**Calculated band gap, Debye temperature and mean nearest-neighbour distance of crystals of space group Cmcm that contain oxygen**

The table lists the band gap, Debye temperature and mean nearest-neighbour distance of 7 crystals of space group Cmcm that contain oxygen. All values were calculated with r2SCAN in the unnamed plane-wave code.

| crystal | band gap (eV) | elastic Debye temperature (K) | mean nearest-neighbour distance (Å) |
|---|---|---|---|
| WO3 | 1.905 | 438.06 | 1.80 |
| MoO3 | 1.870 | 472.22 | 1.76 |
| ZnGe2O5 | 2.190 | 541.21 | 1.86 |
| MgGe2O5 | 3.253 | 619.77 | 1.86 |
| ZrAl2O5 | 5.338 | 639.78 | 1.88 |
| TiAl2O5 | 3.467 | 813.32 | 1.85 |
| Al2SiO5 | 6.585 | 938.09 | 1.77 |

Al2SiO5 has the highest Debye temperature in the table, at 938.09 K. WO3 has the lowest, at 438.06 K. In most pairs of crystals, the one with the larger band gap also has the higher Debye temperature. WO3 is an exception. Its band gap is larger than that of MoO3, 1.905 eV against 1.870 eV. Yet its Debye temperature is lower, 438.06 K against 472.22 K. Averaged over the 3 crystals that contain aluminium, the Debye temperature is 797.06 K. Averaged over the others, it is 517.82 K.